### Crystals of three elements, with computed densities of states near the Fermi level

The table below lists the densities of states near the Fermi level of 9 crystals of three elements, as calculated with revTPSS in VASP. All structures used here had been relaxed beforehand, with PBEsol. Unlike the other columns, the mean atomic mass is obtained from the formula alone and was not calculated.

```
crystal   structure  DOS within 0.2 eV of the Fermi level (states/eV per atom)  mean atomic mass (u)
CoNiB2       Pmn2_1                                                       0.44                  34.8
NiPd5Ge3       Amm2                                                       0.23                  89.9
ZrVN2        P4/mmm                                                       0.63                  42.5
In2Au3Sb       C2/m                                                       0.36                 157.1
ZrTiN2         R-3m                                                       0.38                  41.8
Al2Cu5Rh       R-3m                                                       0.31                  59.3
V3Pt2Re3      P-6m2                                                       1.17                 137.7
Zr3CN2        P-3m1                                                       0.29                  52.3
Al5PtW2      P4/mmm                                                       0.53                  87.2
```

No clear relation between the mean atomic mass and the density of states near the Fermi level can be seen in this table. At one end of the range lies V3Pt2Re3, whose density of states near the Fermi level of 1.17 states/eV per atom is the highest in the table. At the other end lies NiPd5Ge3, with 0.23 states/eV per atom.